Computed band gap, ionisation energy and electron affinity of films that contain phosphorus

The table lists the band gap, ionisation energy and electron affinity of 10 films that contain phosphorus, calculated with rSCAN in VASP. All calculations used structures previously relaxed with r2SCAN.

```
crystal	crystal structure	film	band gap (eV)	ionisation energy (eV)	electron affinity (eV)
Sr3P4(010)	Fdd2	12.9 Å	1.1	3.4	2.280
SrCaPCl(110)	P4/mmm	6.1 Å	1.5	3.8	2.291
In3SbP2(010)	Imm2	19.3 Å	0.6	4.8	4.227
AlB3P2N2(010)	Cm	7.6 Å	1.0	5.0	4.007
Al2PN(100)	P-4m2	16.0 Å	1.0	5.1	4.057
B2PN(11-20)	R3m	8.6 Å	0.6	5.1	4.488
Ga5As3P2(100)	Imm2	7.9 Å	1.4	5.4	4.036
GaInP2(11-20)	R3m	10.0 Å	1.3	5.5	4.199
Al3AsPN(11-20)	P3m1	7.3 Å	1.7	5.6	3.888
Al4As3P(010)	Cm	9.9 Å	2.0	5.8	3.813
```

Of the crystals listed, B2PN(11-20) had the largest electron affinity (4.488 eV) and Sr3P4(010) the smallest (2.280 eV). The band gap tended to fall as the electron affinity rose. The tendency did not hold for Al3AsPN(11-20) compared with Sr3P4(010): with a larger electron affinity (3.888 eV against 2.280 eV), Al3AsPN(11-20) had a larger band gap, 1.7 eV against 1.1 eV. The crystals In3SbP2(010) and GaInP2(11-20) had nearly the same electron affinity (4.227 eV and 4.199 eV) but clearly different values of band gap (0.6 eV and 1.3 eV).